### Results for crystals that contain zinc: effective hole mass, effective electron mass and band gap

Below are effective hole mass, effective electron mass and band gap for 8 crystals that contain zinc. These are calculated values, obtained with SCAN in VASP 6.6.1. The geometries used here come from a prior PBEsol relaxation. The mean atomic mass needs no calculation. It is fixed by the formula.

```
crystal	mean atomic mass (u)	hole mass (mₑ)	electron mass (mₑ)	band gap (eV)
Lu2ZnO4 (I4/mmm)	68	0.71	0.3	0.92
Zn3Cd2SeS4 (R3m)	63	0.43	0.2	1.26
Zn4TeSe2S (Pm)	72	0.31	0.2	1.28
ZnGa2Se4 (I-4)	74	0.31	0.2	1.94
Zn4CdS5 (R3m)	53	0.58	0.2	2.13
ZnCr2O4 (spinel)	33	2.95	1.1	2.22
Zn3N2O8 (P2_1/c)	27	1.76	0.4	3.55
Mg2ZnO3 (P-3m1)	27	1.11	0.3	3.79
```

The 4 crystals that contain oxygen have a mean effective hole mass of 1.63 mₑ. The others have a mean of 0.41 mₑ. A larger effective electron mass tends to go with a larger effective hole mass. This is a tendency, not a strict rule.